Using GPAW and r2SCAN, the effective electron mass and band gap were calculated for 9 crystals that contain sodium. The results are tabulated below. Of the quantities listed, the mean atomic mass is the one determined by the formula and not by the calculations.

\begin{tabular}{lrrr}
\hline
crystal & mean atomic mass (u) & electron mass (mₑ) & band gap (eV) \\
\hline
KNaIn2Te4 (I422) & 100 & 0.280 & 1.199 \\
NaGaTe2 (I-42d) & 87 & 0.248 & 2.005 \\
NaInSe2 (I-42d) & 74 & 0.243 & 1.948 \\
KNaTa2O6 (R3) & 52 & 3.164 & 5.018 \\
NaCuS (P4/nmm) & 40 & 0.181 & 0.845 \\
NaSbF6 (Fm-3m) & 32 & 0.831 & 6.464 \\
Na12Zn2SeS7 (P3m1) & 32 & 0.291 & 2.596 \\
NaCaP (P-62m) & 31 & 0.322 & 1.749 \\
Na4PC4N3 (Fmm2) & 18 & 1.565 & 3.578 \\
\hline
\end{tabular}

The effective electron mass is largest for KNaTa2O6 and smallest for NaCuS, with values of 3.164 mₑ and 0.181 mₑ respectively. Taken as a whole, the entries with a larger effective electron mass also show a larger band gap in most cases. The trend does not hold for KNaIn2Te4 and NaInSe2. Although the effective electron mass of KNaIn2Te4 is larger (0.280 mₑ compared with 0.243 mₑ), its band gap of 1.199 eV is smaller than the 1.948 eV of NaInSe2.